**Calculated band gap, effective hole mass and lattice parameter a for crystals of space group P4mm that contain oxygen**

This table holds calculated values of band gap, effective hole mass and lattice parameter a for 8 crystals of space group P4mm that contain oxygen. The calculations used LDA and were run in CP2K 2026.2.

| crystal | band gap (eV) | hole mass (mₑ) | a (Å) |
|---|---|---|---|
| AlSbO3 | 1.0 | 0.395 | 3.564 |
| ZrTiPb2O6 | 1.6 | 0.473 | 3.958 |
| Ti2SnPb3O9 | 1.5 | 0.519 | 3.871 |
| PbZrO3 | 2.0 | 0.526 | 4.078 |
| ZnSn3O4 | 0.9 | 0.866 | 3.800 |
| SnPbO3 | 1.1 | 0.877 | 4.010 |
| MgSn5O6 | 0.3 | 1.308 | 3.802 |
| GeSnO2 | 0.4 | 1.339 | 3.653 |

The band gap is largest for PbZrO3 at 2.0 eV and smallest for MgSn5O6 at 0.3 eV. As the band gap grows, the lattice parameter a tends to grow with it, though not in every case. AlSbO3 and MgSn5O6 go against this tendency. AlSbO3 has the larger band gap (1.0 eV against 0.3 eV), yet its lattice parameter a, 3.564 Å, is smaller than that of MgSn5O6, 3.802 Å. Crystals that contain lead (4 in the table) reach a mean band gap of 1.6 eV, compared with 0.7 eV for the rest.